# Crystals that contain hafnium: minimum direct gaps

The table below lists the minimum direct gaps of 7 crystals that contain hafnium, calculated with LDA (VWN) in FLEUR. Prior to these calculations, all structures had been relaxed using r2SCAN+D3(BJ). The mean atomic mass listed in the table is not a calculated result. It follows directly from the chemical formula.

| crystal | structure | mean atomic mass (u) | minimum direct gap (eV) |
|---|---|---|---|
| ZrHfS4 | P3m1 | 66.3 | 1.447 |
| Hf2Sn2SeS7 | P3m1 | 74.8 | 1.135 |
| HfS2 | P2_1/m | 80.9 | 1.149 |
| HfS2 | R-3m | 80.9 | 1.831 |
| ZrHf2Se2S4 | C2/m | 81.6 | 0.728 |
| HfPtSe2S2 | P3m1 | 99.3 | 1.113 |
| Hf2Se3S | Pm | 104.3 | 0.600 |

A higher mean atomic mass generally goes together with a smaller minimum direct gap in this table. Comparing HfS2 (R-3m) with Hf2Sn2SeS7 gives a counterexample. The mean atomic mass is higher for HfS2 (R-3m) (80.9 u against 74.8 u), while the minimum direct gap is larger (1.831 eV against 1.135 eV). Of the crystals in the table, HfS2 (R-3m) has the largest minimum direct gap (1.831 eV) and Hf2Se3S the smallest (0.600 eV).